Calculated volume per atom, maximum atomic spin moment and density of crystals that contain sulfur

Listed here are 7 crystals that contain sulfur with their volume per atom, maximum atomic spin moment and density. The values come from calculations with PW91, run in SIESTA. Unlike the other columns, the mean atomic mass requires no calculation beyond the formula.

| crystal | structure | mean atomic mass (u) | volume per atom (Å³) | max. spin moment of an atom (μB) | density (g/cm³) |
|---|---|---|---|---|---|
| CrTlS2 | R3m | 80.1 | 22.3 | 2.87 | 5.973 |
| CrAuS2 | R3m | 78.3 | 18.4 | 2.87 | 7.077 |
| Ba2CuS3 | P-6 | 72.4 | 35.3 | 0.28 | 3.409 |
| CrAgS2 | R3m | 56.0 | 18.6 | 2.90 | 4.992 |
| Sr2TiMoS6 | I4/m | 51.1 | 21.5 | 0.83 | 3.959 |
| CrCuS2 | R3m | 44.9 | 16.7 | 2.90 | 4.473 |
| ZnCuH4S2O10 | P-1 | 19.8 | 10.1 | 0.60 | 3.259 |

The maximum atomic spin moment and the density mostly rise together in this table. Against the trend, CrAgS2 combines a larger maximum atomic spin moment than CrAuS2 (2.90 μB versus 2.87 μB) with a lower density (4.992 g/cm³ versus 7.077 g/cm³). Split by whether they contain chromium, the crystals give mean maximum atomic spin moments of 2.88 μB for the 4 that do and 0.57 μB for the others. CrAuS2 and CrAgS2 have nearly the same maximum atomic spin moment, 2.87 μB and 2.90 μB, but clearly different densities, 7.077 g/cm³ and 4.992 g/cm³.